Below are 10 chromium vacancies. We calculated their outward shift of the neighbours, maximum shift of a host atom and defect formation energy with PBEsol, using the unnamed code.

```
crystal     crystal structure                                      defect  mean outward shift of neighbours (Å)  max. shift of a host atom (Å)  defect formation energy (eV)
ZnCr2Se2O2                 Cm  Cr vacancy (site 3 of 3), cell of 27 atoms                                 0.306                           0.50                           1.5
CrB                      Cmcm                Cr vacancy, cell of 23 atoms                                -0.044                           0.05                           2.7
NaCrSe2                  R-3m                Cr vacancy, cell of 27 atoms                                 0.151                           0.16                           2.7
Cr2F5                    C2/c  Cr vacancy (4-fold site), cell of 27 atoms                                 0.292                           0.69                           1.2
Cr2GaC               P6_3/mmc                Cr vacancy, cell of 31 atoms                                -0.076                           0.08                           1.7
CrWSi4                   C2/m                Cr vacancy, cell of 35 atoms                                -0.020                           0.06                           3.2
MnCr2O4                spinel                Cr vacancy, cell of 27 atoms                                 0.214                           0.29                           2.5
Nb2Cr2CN               P2_1/m  Cr vacancy (next to 1 C), cell of 23 atoms                                -0.046                           0.09                           3.3
CrAg2O2                 P-3m1                Cr vacancy, cell of 34 atoms                                 0.232                           0.25                           3.4
TiCrC2                   R-3m                Cr vacancy, cell of 27 atoms                                 0.017                           0.06                           5.0
```

Crystals with a larger maximum shift of a host atom tend to have a larger outward shift of the neighbours as well. Compare the Cr vacancy in Nb2Cr2CN (maximum shift of a host atom 0.09 Å, outward shift of the neighbours -0.046 Å) with the Cr vacancy in TiCrC2 (maximum shift of a host atom 0.06 Å, outward shift of the neighbours 0.017 Å). The Cr vacancy in Nb2Cr2CN has the larger maximum shift of a host atom, yet the smaller outward shift of the neighbours.

Defect energies here refer to the pure elements as the source and sink of atoms. The defects are neutral.